**Calculated elastic constant C33, elastic constant C12 and minimum optical phonon frequency of crystals of three elements**

For 12 crystals of three elements, the elastic constant C33, elastic constant C12 and minimum optical phonon frequency were calculated with MACE-MPA-0 using MACE, and the results are collected in the table below.

```json
[
  {"crystal": "CsReS4 (I4_1/amd)", "C33 (GPa)": 35, "C12 (GPa)": 7, "min. optical phonon at Γ (cm⁻¹)": -29.08},
  {"crystal": "Mg2BiBr (R-3m)", "C33 (GPa)": 52, "C12 (GPa)": 35, "min. optical phonon at Γ (cm⁻¹)": -50.41},
  {"crystal": "TiSiO4 (R-3m)", "C33 (GPa)": 214, "C12 (GPa)": 81, "min. optical phonon at Γ (cm⁻¹)": -190.56},
  {"crystal": "In4Ni3Pt (R3)", "C33 (GPa)": 120, "C12 (GPa)": 85, "min. optical phonon at Γ (cm⁻¹)": 52.46},
  {"crystal": "CuSnO2 (P4/nmm)", "C33 (GPa)": 45, "C12 (GPa)": 86, "min. optical phonon at Γ (cm⁻¹)": 32.84},
  {"crystal": "MnZnO2 (P3m1)", "C33 (GPa)": 149, "C12 (GPa)": 94, "min. optical phonon at Γ (cm⁻¹)": 55.98},
  {"crystal": "ScGaO3 (R3)", "C33 (GPa)": 216, "C12 (GPa)": 113, "min. optical phonon at Γ (cm⁻¹)": 128.75},
  {"crystal": "Mn2Ni3Ag3 (P-4m2)", "C33 (GPa)": 169, "C12 (GPa)": 117, "min. optical phonon at Γ (cm⁻¹)": 89.25},
  {"crystal": "Mn2Co3Ni3 (P-4m2)", "C33 (GPa)": 271, "C12 (GPa)": 130, "min. optical phonon at Γ (cm⁻¹)": 146.41},
  {"crystal": "Al2CoCu (P4mm)", "C33 (GPa)": 252, "C12 (GPa)": 138, "min. optical phonon at Γ (cm⁻¹)": 145.13},
  {"crystal": "Al3Ni2Cu (P4mm)", "C33 (GPa)": 227, "C12 (GPa)": 146, "min. optical phonon at Γ (cm⁻¹)": 126.90},
  {"crystal": "MgGeN2 (P-6m2)", "C33 (GPa)": 382, "C12 (GPa)": 152, "min. optical phonon at Γ (cm⁻¹)": 124.15}
]
```

There is a broad tendency for a higher elastic constant C12 to go with a higher elastic constant C33. CuSnO2 and TiSiO4 go against this tendency. CuSnO2 has the higher elastic constant C12 (86 GPa against 81 GPa), yet its elastic constant C33 is lower (45 GPa against 214 GPa). Of the crystals listed, MgGeN2 has the highest elastic constant C33 (382 GPa) and CsReS4 the lowest (35 GPa). Phonon frequencies are tabulated with imaginary frequencies shown as negative values. A structure with at least one of these is not stable in this form.